For 21 crystals that contain selenium, density, mean nearest-neighbour distance and band gap were computed with the unnamed plane-wave code at the r2SCAN level and are collected below.

| crystal | structure | density (g/cm³) | mean nearest-neighbour distance (Å) | band gap (eV) |
|---|---|---|---|---|
| Zn6Te5Se | C2/m | 6.74 | 2.743 | 0.0 |
| ScZnCuSe3 | Cm | 4.78 | 2.450 | 1.4 |
| BeCu2GeSe4 | I-4 | 5.38 | 2.304 | 0.6 |
| ScGa2InSe6 | P-3m1 | 5.16 | 2.568 | 0.0 |
| Ta4InTe4Se4 | F-43m | 8.04 | 2.608 | 0.0 |
| LaInAg2Se2O2 | P4mm | 7.19 | 2.506 | 0.0 |
| Lu4Se3S | Pm-3m | 9.42 | 2.774 | 0.0 |
| HfSe | WC type | 11.06 | 2.717 | 0.0 |
| BaZrSe3 | cubic perovskite | 5.31 | 2.848 | 0.4 |
| SnSe2 | Fd-3m | 5.62 | 2.721 | 0.7 |
| Be4Se3S5 | P1 | 3.13 | 2.136 | 1.0 |
| Fe2TeSe3 | Pm | 7.46 | 2.396 | 0.5 |
| Rb2SeBr6 | Fm-3m | 4.03 | 2.848 | 2.0 |
| Cu2SiSe3 | Cc | 5.25 | 2.322 | 0.7 |
| GaInSe3 | P6_3/mmc | 5.62 | 2.596 | 0.0 |
| Ga3AuAs2Se2 | P-4m2 | 6.24 | 2.471 | 0.0 |
| CaMgSe2 | C2/m | 3.30 | 2.680 | 2.7 |
| TaNbTe4Se4 | P2 | 6.87 | 2.721 | 0.0 |
| Cd3SeS2 | Cm | 5.01 | 2.562 | 1.3 |
| VSe | WC type | 7.00 | 2.508 | 0.0 |
| BaSe3 | C2/m | 5.25 | 2.828 | 0.0 |

Crystals with a larger band gap tend to have a lower density. This does not hold for Fe2TeSe3 and ScGa2InSe6: Fe2TeSe3 has the larger band gap (0.5 eV against 0.0 eV), but its density is higher (7.46 g/cm³ against 5.16 g/cm³). With 11.06 g/cm³, the density of HfSe is the highest in the set. At the other end, Be4Se3S5 has 3.13 g/cm³.

Some of these crystals exist only on paper, and calculations of this type cannot tell whether all of them can be made.